Mean nearest-neighbour distance, work function and surface energy across a set of films with (100) faces

This section collects the mean nearest-neighbour distance, work function and surface energy of 10 films with (100) faces. Every value was obtained from PBEsol calculations carried out in SIESTA 5.4.2.

```
crystal	crystal structure	film	mean nearest-neighbour distance (Å)	work function (eV)	surface energy (J/m²)
PdPtSi(100)	I-4m2	6.0 Å	2.41	4.92	1.563
TiNbO4(100)	Cmmm	13.2 Å	1.91	4.79	0.819
NbMo(100)	P2/m	3.7 Å	2.46	3.47	3.169
Hf2In5(100)	P4/mbm	5.1 Å	3.03	4.03	1.184
NiRuMo(100)	C2/m	9.3 Å	2.49	4.23	2.910
RuAsN(100)	Pmn2_1	8.5 Å	1.96	4.40	1.721
YAgSb2(100)	P4/nmm	6.4 Å	2.95	4.17	1.127
NiPdGe2(100)	Pmn2_1	3.5 Å	2.45	4.78	1.430
WO2(100)	rutile	10.0 Å	1.93	5.76	1.948
Ag3Sn(100)	Pmmn	9.6 Å	2.92	4.45	0.878
```

In these crystals, a larger work function generally goes along with a smaller mean nearest-neighbour distance. The trend does not hold for every pair. For YAgSb2(100) the work function is 4.17 eV, larger than the 3.47 eV of NbMo(100), but the mean nearest-neighbour distance of YAgSb2(100) is 2.95 Å, which is larger than the 2.46 Å found for NbMo(100). The work function is nearly identical for RuAsN(100) and Ag3Sn(100), at 4.40 eV and 4.45 eV, but their mean nearest-neighbour distance differs markedly, being 1.96 Å and 2.92 Å respectively.